Crystals of space group Cmmm: density of states near the Fermi level, formation energy and mean nearest-neighbour distance

Here you will find 10 crystals of space group Cmmm, each with its density of states near the Fermi level, formation energy and mean nearest-neighbour distance as calculated in SIESTA at the vdW-DF-C09 level.

```
crystal	DOS within 0.2 eV of the Fermi level (states/eV per atom)	formation energy (eV/atom)	mean nearest-neighbour distance (Å)
TiWO4	0.587	-2.716	1.972
HfTi3N4	0.407	-2.230	2.135
NbSO	0.529	-1.997	2.178
HfV3N4	0.673	-1.618	2.083
HfMo3N4	0.674	-0.948	2.174
RuSO	0.638	-0.900	2.084
HfW3N4	0.459	-0.727	2.151
ZrTiGe2	0.454	-0.597	2.649
HfTiGe2	0.464	-0.522	2.645
TiNbGe2	0.523	-0.397	2.606
```

As a rule, the mean nearest-neighbour distance and the formation energy go up together here, though not in every case. It does not hold for NbSO and RuSO. Here the crystal with the larger mean nearest-neighbour distance, NbSO (2.178 Å against 2.084 Å), is also the one whose formation energy is lower (-1.997 eV/atom against -0.900 eV/atom).

Looking at the formation energy, TiWO4 is at the low end of the table with -2.716 eV/atom and TiNbGe2 at the high end with -0.397 eV/atom. The 3 crystals that contain germanium have a mean formation energy of -0.505 eV/atom, the others one of -1.591 eV/atom.